Cadmium-doped crystals: change in volume per atom, substitution energy and distance to the site's neighbours

The table lists the change in volume per atom, substitution energy and distance to the site's neighbours of 8 cadmium-doped crystals. All values were calculated with PBE in VASP 6.6.1.

```
crystal,crystal structure,defect,change in volume (%),substitution energy (eV),mean distance to neighbours (Å)
LiAgF2,I-42d,"Cd-doped, cell of 32 atoms",3.964,2.89,2.215
Mn2BiSbO6,R3,"Cd-doped, cell of 30 atoms",3.101,1.46,2.293
GaPt,P2_13,"Cd-doped, cell of 32 atoms",1.296,1.00,2.796
Al2GaSb3,P3m1,"Cd-doped, cell of 24 atoms",1.133,0.70,2.797
InAgSe2,I-42d,"Cd-doped, cell of 32 atoms",-0.501,0.66,2.674
AlIn2Sb3,P3m1,"Cd-doped, cell of 24 atoms",0.674,0.44,2.837
BaGaCuP2,I-4m2,"Cd-doped, cell of 25 atoms",1.871,0.37,2.629
GaInSb2,P-4m2,"Cd-doped, cell of 32 atoms",0.824,0.34,2.833
```

Crystals with a larger distance to the site's neighbours tend to have a smaller change in volume per atom. The trend is not strict. Compare Cd-doped Al2GaSb3 with Cd-doped InAgSe2. The distance to the site's neighbours is 2.797 Å for Cd-doped Al2GaSb3 and 2.674 Å for Cd-doped InAgSe2. The change in volume per atom, however, is 1.133 % for Cd-doped Al2GaSb3 and -0.501 % for Cd-doped InAgSe2, so that of Cd-doped Al2GaSb3 is larger. Averaged over the 4 crystals that contain gallium, the distance to the site's neighbours is 2.764 Å. Averaged over the rest, it is 2.505 Å. All defects are neutral. Their energies refer to atoms exchanged with the pure elements.